**Data for crystals with the rutile structure: lattice parameter c and density**

I used SevenNet with SevenNet-l3i5 to calculate the lattice parameter c and density of 13 crystals with the rutile structure. The table collects the results.

| crystal | c (Å) | density (g/cm³) |
|---|---|---|
| PbO2 | 3.4763 | 9.0 |
| TeO2 | 3.4238 | 6.0 |
| RuPb2 | 3.3809 | 10.8 |
| MnF2 | 3.3482 | 3.7 |
| ZrO2 | 3.2866 | 5.1 |
| VS2 | 3.2660 | 3.7 |
| PtO2 | 3.2513 | 11.0 |
| SnO2 | 3.2428 | 6.6 |
| OsO2 | 3.2204 | 11.2 |
| IrO2 | 3.1895 | 11.3 |
| GeO2 | 2.9082 | 6.0 |
| TaO2 | 2.8923 | 9.8 |
| SiO2 | 2.6927 | 4.1 |

I see no clear relation between the lattice parameter c and the density in this table. The crystals PtO2 and SnO2 have nearly the same lattice parameter c (3.2513 Å and 3.2428 Å), but their density differs clearly: 11.0 g/cm³ against 6.6 g/cm³.